The table lists the densities of states near the Fermi level of 8 crystals that contain rubidium, calculated with LDA in VASP. The structures used here were first relaxed with PBE. The column of mean atomic mass comes from the chemical formula alone.

```
crystal,DOS within 0.2 eV of the Fermi level (states/eV per atom),mean atomic mass (u)
RbLaRu2O6 (P4/mmm),0.73,52.3
RbLaIrO4 (I4mm),0.59,68.7
RbMnCuN2 (P-4m2),0.57,46.4
RbNaNbSe2 (P3m1),0.54,71.9
RbFeNiAs2 (I-4m2),0.53,70.0
RbCu4S3 (P4/mmm),0.50,54.5
RbMnTe2 (I-4m2),0.44,98.9
Rb2InAuI6 (P4/mmm),0.12,124.4
```

A higher density of states near the Fermi level mostly goes with a lower mean atomic mass in this table. RbNaNbSe2 has a higher density of states near the Fermi level than RbCu4S3 (0.54 states/eV per atom against 0.50 states/eV per atom). Its mean atomic mass is nevertheless higher: 71.9 u against 54.5 u. The results do not establish that every crystal can be made. Some of them exist only on paper.